Calculated defect formation energy, maximum atomic spin moment and density of states near the Fermi level of palladium vacancies

The calculations used PBEsol as implemented in Quantum ESPRESSO. They were carried out for 6 palladium vacancies. The table gives the resulting defect formation energy, maximum atomic spin moment and density of states near the Fermi level.

| crystal | crystal structure | defect | defect formation energy (eV) | max. spin moment of an atom (μB) | DOS within 0.4 eV of the Fermi level (states/eV per atom) |
|---|---|---|---|---|---|
| NiPd | WC type | Pd vacancy, cell of 35 atoms | 1.6 | 0.9 | 1.567 |
| Ni2Pd | P-3m1 | Pd vacancy, cell of 26 atoms | 1.6 | 0.9 | 1.492 |
| CoPd | R-3m | Pd vacancy, cell of 31 atoms | 2.0 | 2.0 | 1.195 |
| FePd | NiAs type | Pd vacancy, cell of 35 atoms | 2.0 | 2.9 | 0.973 |
| Fe2PdPt | I4/mmm | Pd vacancy, cell of 31 atoms | 2.3 | 3.0 | 0.765 |
| MnPd | CsCl type | Pd vacancy, cell of 31 atoms | 1.5 | 3.8 | 0.640 |

In most pairs of crystals, the one with the higher density of states near the Fermi level has the smaller maximum atomic spin moment.